# Crystals of space group Pm and their calculated minimum direct gaps

The minimum direct gaps of the 13 crystals of space group Pm in the following table are calculated values, obtained with r2SCAN as implemented in VASP 6.6.1. Each structure entered these calculations after a prior relaxation with PBE. The mean atomic mass is fixed by the formula of each crystal and is therefore not a calculated quantity.

```
crystal,mean atomic mass (u),minimum direct gap (eV)
Pb2TeS,144,0.8
NbBiTe5,134,0.7
AlGa2InAs4,73,0.4
ZnSnO2,54,1.3
TaNbSb2O10,48,0.9
Y3Sc4InN8,42,0.9
Y3Sc4GaN8,39,0.8
Y3Sc4AlN8,37,0.7
HfSi5C6,33,1.8
Si2GeSnO8,31,2.7
YScAl2N4,30,3.0
Si5GeN8,23,4.7
Al3BN4,18,4.7
```

The minimum direct gap increases step by step along the series Y3Sc4AlN8 0.7 eV, Y3Sc4GaN8 0.8 eV, Y3Sc4InN8 0.9 eV. There is a general tendency for the mean atomic mass to be lower in crystals whose minimum direct gap is larger. ZnSnO2 and Y3Sc4AlN8 go against this: ZnSnO2 has the larger minimum direct gap of the two (1.3 eV against 0.7 eV), yet its mean atomic mass is higher (54 u against 37 u). For the 3 crystals that contain silicon, the mean minimum direct gap comes to 3.1 eV, and for the others to 1.4 eV.